### Calculation of mean nearest-neighbour distance and lattice parameter b for crystals of space group P2_1/m

The mean nearest-neighbour distance and lattice parameter b of 15 crystals of space group P2_1/m were obtained from PBE calculations performed with CP2K and are collected in the table. The mean atomic mass is not a result of the calculations but follows directly from the chemical formula.

| crystal | mean nearest-neighbour distance (Å) | mean atomic mass (u) | b (Å) |
|---|---|---|---|
| NbMoAs2 | 2.5607 | 84.7 | 3.4655 |
| NiPdGe2 | 2.4294 | 77.6 | 3.5753 |
| GeSnO4 | 1.9563 | 42.6 | 3.9221 |
| KPH2 | 1.8213 | 18.0 | 4.3780 |
| PdPt3Si4 | 2.4463 | 100.5 | 3.6046 |
| Zn2SeS | 2.4148 | 60.4 | 3.7420 |
| PtIrSi2 | 2.4199 | 110.9 | 3.5835 |
| Si3C | 2.0256 | 24.1 | 3.5842 |
| NiPd2IrGe2 | 2.4298 | 101.5 | 3.7787 |
| Fe2SeS | 2.3613 | 55.7 | 3.3254 |
| TaMoAs2 | 2.5567 | 106.7 | 3.4582 |
| GeSn2As4 | 2.5876 | 87.1 | 4.2440 |
| VCo2PdSi2 | 2.3394 | 55.2 | 3.5924 |
| GeSn2P4 | 2.4597 | 62.0 | 4.0778 |
| GeSn2N4 | 1.9475 | 52.3 | 3.3604 |

The extremes of the mean nearest-neighbour distance are given by GeSn2As4 with 2.5876 Å at the upper end and by KPH2 with 1.8213 Å at the lower end. The mean atomic mass and the mean nearest-neighbour distance are found to rise together in most cases.

PtIrSi2 goes against this: its mean atomic mass is higher than that of NbMoAs2 (110.9 u against 84.7 u), yet its mean nearest-neighbour distance is smaller (2.4199 Å against 2.5607 Å). A continuous increase of the mean nearest-neighbour distance is found in the series GeSn2N4 1.9475 Å, GeSn2P4 2.4597 Å, GeSn2As4 2.5876 Å, where one element is successively replaced by the one below it in the same group.